Calculated effective hole mass, effective electron mass, density and band gap for crystals that contain lithium

The table lists the effective hole mass, effective electron mass, density and band gap of 8 crystals that contain lithium, all calculated with PBEsol in VASP.

| crystal | structure | hole mass (mₑ) | electron mass (mₑ) | density (g/cm³) | band gap (eV) |
|---|---|---|---|---|---|
| Li3AsO4 | Pmn2_1 | 2.86 | 0.593 | 3.16 | 4.241 |
| Li2SnO3 | Cmc2_1 | 1.27 | 0.444 | 4.19 | 2.082 |
| Li16TaNbP8O | R3 | 1.15 | 0.612 | 2.54 | 1.776 |
| Na3LiH4 | Pm-3m | 0.96 | 0.641 | 1.33 | 3.405 |
| LiBiTe2 | R-3m | 0.92 | 0.153 | 6.86 | 1.030 |
| NaLiSe2 | P6_3/mmc | 0.65 | 0.278 | 3.62 | 0.312 |
| BaLiSb | P-6m2 | 0.15 | 0.138 | 4.78 | 0.583 |
| Li4Zn3CdAs4 | P-43m | 0.10 | 0.043 | 4.95 | 0.471 |

Of all entries, LiBiTe2 has the highest density, 6.86 g/cm³, and Na3LiH4 the lowest, 1.33 g/cm³. Crystals with a larger effective electron mass mostly have a lower density. An exception appears between Li2SnO3 (effective electron mass 0.444 mₑ, density 4.19 g/cm³) and NaLiSe2 (effective electron mass 0.278 mₑ, density 3.62 g/cm³). The effective electron mass is larger for Li2SnO3, but its density is higher.